# Crystals that contain oxygen: band gap and mean nearest-neighbour distance

This page collects calculated band gap and mean nearest-neighbour distance for 12 crystals that contain oxygen. The calculations used PBE as implemented in Quantum ESPRESSO.

```
crystal                    band gap (eV)  mean nearest-neighbour distance (Å)
Mg2ScTaO6 (Fm-3m)                  1.056                                2.144
LaTiO3 (cubic perovskite)          0.000                                2.142
SnCO4 (I-4)                        2.613                                1.500
GeO2 (I4_1/amd)                    2.076                                1.889
NbRu3O8 (Cmmm)                     0.000                                1.968
Li6HgO4 (P4_2/nmc)                 1.840                                1.965
La2TiBiO6 (P4/mmm)                 0.000                                2.200
BaNiSeO (Cmcm)                     0.000                                2.279
LiCuBi2O6 (R32)                    0.000                                1.956
CdHClO (P6_3mc)                    2.446                                1.755
Zn5Ge3O8 (Pm)                      1.565                                1.929
GeO2 (fluorite)                    0.000                                2.092
```

Sorting by mean nearest-neighbour distance roughly reverses the order by band gap: a larger mean nearest-neighbour distance mostly goes with a smaller band gap. Mg2ScTaO6 goes against this tendency. Its mean nearest-neighbour distance is larger than that of LiCuBi2O6 (2.144 Å against 1.956 Å), yet its band gap is larger (1.056 eV against 0.000 eV). Similar mean nearest-neighbour distances do not imply similar band gaps: NbRu3O8 and Li6HgO4 have mean nearest-neighbour distances of 1.968 Å and 1.965 Å but band gaps of 0.000 eV and 1.840 eV. PBE tends to give band gaps below the measured values.